## Minimum direct gaps of crystals that contain antimony

The minimum direct gaps shown here for 6 crystals that contain antimony were obtained by calculation, with optB88-vdW as the method and CP2K as the program. The structures used here were not relaxed with the same method. They had been relaxed earlier with PBE. The mean atomic mass comes straight from the formula and is not an outcome of the calculations.

| crystal | structure | mean atomic mass (u) | minimum direct gap (eV) |
|---|---|---|---|
| Li3Sb | Fm-3m | 36 | 2.5 |
| Al6Sb3AsP2 | Cm | 55 | 0.4 |
| Al4GaSbAs4 | R3m | 60 | 0.2 |
| Al6Sb2As3P | P3m1 | 55 | 0.4 |
| AlB4Sb5 | Imm2 | 68 | 0.3 |
| TaSbO5 | I4mm | 55 | 1.9 |

- Of all the crystals listed, Li3Sb has the largest minimum direct gap (2.5 eV) and Al4GaSbAs4 the smallest (0.2 eV).
- On the whole, crystals with a larger minimum direct gap have a lower mean atomic mass, though there are exceptions.
- One exception is AlB4Sb5 compared with Al4GaSbAs4. Although the minimum direct gap of AlB4Sb5 is larger, at 0.3 eV against 0.2 eV, its mean atomic mass of 68 u is higher than the 60 u of Al4GaSbAs4.